The table lists 11 crystals that contain germanium with their band gaps, calculated with HSEsol in VASP. Prior to these calculations, all structures had been relaxed with LDA. The mean atomic mass is not a calculated result. It follows from the formula.

| crystal | structure | mean atomic mass (u) | band gap (eV) |
|---|---|---|---|
| GeTe | R3m | 100 | 0.54 |
| Si2Ge9Sn | Cm | 69 | 0.66 |
| SiGe9 | R3m | 68 | 0.96 |
| SiGe4 | C2/m | 64 | 0.93 |
| Si4Ge3Sn | Pmm2 | 56 | 0.53 |
| TiSi3Ge4 | P-43m | 53 | 1.11 |
| Hf2SiGeO8 | I-4 | 49 | 6.41 |
| GeO2 | P4_2/mnm | 35 | 3.84 |
| Zr2SiGeO8 | I-4 | 34 | 6.03 |
| Sc2TiGeO6 | R3 | 31 | 2.68 |
| SiGeO4 | P2_1 | 27 | 6.01 |

The largest band gap in the table is found for Hf2SiGeO8 (6.41 eV), the smallest for Si4Ge3Sn (0.53 eV). As a rule, the mean atomic mass falls as the band gap rises in this table. Hf2SiGeO8 and Sc2TiGeO6 run against this. Hf2SiGeO8 has the larger band gap (6.41 eV against 2.68 eV), but its mean atomic mass, 49 u, is higher than the 31 u of Sc2TiGeO6. The 5 crystals that contain oxygen have a mean band gap of 4.99 eV, the others one of 0.79 eV.